# Films with (11-20) faces that contain tellurium: surface energy, band gap and ionisation energy

Each row of the table belongs to one of 12 films with (11-20) faces that contain tellurium and gives surface energy, band gap and ionisation energy, calculated with r2SCAN in GPAW.

| crystal | crystal structure | film | surface energy (J/m²) | band gap (eV) | ionisation energy (eV) |
|---|---|---|---|---|---|
| Zn2TeSe(11-20) | R3m | 8.3 Å | 0.31 | 2.2 | 5.689 |
| MgCdTe2(11-20) | R3m | 4.6 Å | 0.28 | 2.9 | 5.938 |
| MgHgTeSe(11-20) | R3m | 4.4 Å | 0.25 | 2.5 | 5.877 |
| Cd2TeSe(11-20) | P3m1 | 8.9 Å | 0.24 | 1.9 | 5.849 |
| ZnCdHgTe3(11-20) | P3m1 | 6.7 Å | 0.24 | 1.6 | 5.379 |
| HgZnTe2(11-20) | R3m | 6.7 Å | 0.22 | 1.4 | 5.310 |
| Zn2HgTe3(11-20) | P3m1 | 8.8 Å | 0.22 | 1.7 | 5.371 |
| ZnHgTeSe(11-20) | P3m1 | 12.9 Å | 0.21 | 1.0 | 5.544 |
| Hg2TeSe(11-20) | R3m | 6.9 Å | 0.18 | 1.0 | 5.303 |
| HgCdTe2(11-20) | P3m1 | 9.2 Å | 0.18 | 1.5 | 5.472 |
| Hg2TeS(11-20) | R3m | 6.6 Å | 0.17 | 1.1 | 5.434 |
| CdPbTeS(11-20) | R3m | 4.2 Å | 0.15 | 2.0 | 5.336 |

- In most cases, the surface energy is higher where the ionisation energy is higher.
- Hg2TeS(11-20) runs against this: its ionisation energy is higher than that of HgZnTe2(11-20) (5.434 eV against 5.310 eV), yet its surface energy, 0.17 J/m², is lower than the 0.22 J/m² of HgZnTe2(11-20).
- Likewise, ZnHgTeSe(11-20) has a higher ionisation energy than ZnCdHgTe3(11-20) (5.544 eV vs. 5.379 eV), and still the surface energy of ZnHgTeSe(11-20), 0.21 J/m², is lower than that of ZnCdHgTe3(11-20), 0.24 J/m².
- At the top of the range, MgCdTe2(11-20) reaches an ionisation energy of 5.938 eV. At the bottom stands Hg2TeSe(11-20) with 5.303 eV.
- For the 8 crystals that contain mercury, the mean ionisation energy comes to 5.461 eV. The other crystals give a mean of 5.703 eV.